The table below lists the ionisation energy and band gap of 10 films with (11-20) faces, calculated with PBE in SIESTA. The crystal structures were relaxed beforehand with another method, PBEsol.

| crystal | crystal structure | film | ionisation energy (eV) | band gap (eV) |
|---|---|---|---|---|
| K4ZnP2(11-20) | R-3m | 11.2 Å | 2.092 | 0.73 |
| AlAuO2(11-20) | R-3m | 5.8 Å | 4.686 | 0.82 |
| YZnPO(11-20) | R-3m | 5.8 Å | 4.037 | 1.26 |
| RbCd4As3(11-20) | R-3m | 4.5 Å | 3.871 | 1.27 |
| AlIn2Sb2As(11-20) | P3m1 | 4.4 Å | 4.926 | 1.47 |
| Ge(11-20) | P6_3/mmc | 8.0 Å, H-capped | 4.588 | 1.62 |
| Be3HgSe2S2(11-20) | R3m | 7.3 Å | 5.535 | 1.95 |
| Cd3HgTe3Se(11-20) | R3m | 4.5 Å | 5.256 | 2.07 |
| Cd5TeSeS3(11-20) | R3m | 4.2 Å | 5.641 | 2.35 |
| ZnCdTe2(11-20) | R3m | 4.4 Å | 5.291 | 2.53 |

The highest ionisation energy in the table belongs to Cd5TeSeS3(11-20) (5.641 eV), the lowest to K4ZnP2(11-20) (2.092 eV). Crystals with a larger band gap mostly have a higher ionisation energy as well. AlAuO2(11-20) and RbCd4As3(11-20) break the rule: RbCd4As3(11-20) has a larger band gap (1.27 eV against 0.82 eV) and still a lower ionisation energy (3.871 eV against 4.686 eV). The 3 crystals that contain selenium have a mean ionisation energy of 5.477 eV, the others one of 4.213 eV.